**Calculated surface energy and mean nearest-neighbour distance for films that contain germanium**

Each row of the table is one of 8 films that contain germanium. The columns hold surface energy and mean nearest-neighbour distance. These were obtained from calculations with CHGNet 0.3.0 in the chgnet package.

```
crystal,crystal structure,film,surface energy (J/m²),mean nearest-neighbour distance (Å)
Co2SiGe(100),P2_1,18.1 Å,0.74,2.3249
Ta3SiGe5(001),C2,13.5 Å,0.74,2.6409
Si2GeC(11-20),R3m,8.4 Å,0.60,1.9884
PtIrSiGe(010),P2_1/m,5.4 Å,0.87,2.4196
TiPdGe(10-10),P-62m,13.2 Å,0.86,2.5688
MnRh2Ge(110),Heusler,6.4 Å,0.82,2.5684
GeSnO4(100),I-4m2,5.9 Å,0.54,1.9053
GeC(11-20),R-3m,4.9 Å,0.43,1.7159
```

Of all crystals in the table, PtIrSiGe(010) has the highest surface energy, with 0.87 J/m². GeC(11-20) has the lowest, with 0.43 J/m². As a rule, the surface energy is higher in crystals whose mean nearest-neighbour distance is larger. The tendency does not hold for every pair. For Ta3SiGe5(001), the mean nearest-neighbour distance is larger than for PtIrSiGe(010) (2.6409 Å and 2.4196 Å), but the surface energy is lower (0.74 J/m² and 0.87 J/m²).